### Computed density and volume per atom for a set of crystals that contain tantalum

For each of 8 crystals that contain tantalum, the density and volume per atom given in the table were obtained from PBEsol calculations carried out with VASP 6.6.1.

| crystal | structure | density (g/cm³) | volume per atom (Å³) |
|---|---|---|---|
| TaGe2Pb | P-4m2 | 7.82 | 28.316 |
| TaSe4 | P4/mcc | 7.49 | 22.042 |
| TaNb5P6 | P-6 | 6.54 | 17.592 |
| TaZn2 | Cmmm | 11.50 | 15.007 |
| Ta3Nb3CN2 | P3 | 11.96 | 13.288 |
| TaSiC2 | P6_3mc | 7.95 | 12.172 |
| TaNbVC3 | Imm2 | 9.67 | 10.332 |
| Ta2W2MoN5 | C2 | 14.47 | 10.278 |

For most pairs of crystals in the table, the one with the larger volume per atom has the lower density. TaGe2Pb and TaNb5P6 go against this tendency. TaGe2Pb has the larger volume per atom of the two (28.316 Å³ against 17.592 Å³). Yet its density is higher: 7.82 g/cm³ against 6.54 g/cm³. Since the mean atomic mass of TaGe2Pb, 133.4 u, exceeds that of TaNb5P6, 69.3 u, the density of TaGe2Pb is higher despite its larger volume per atom.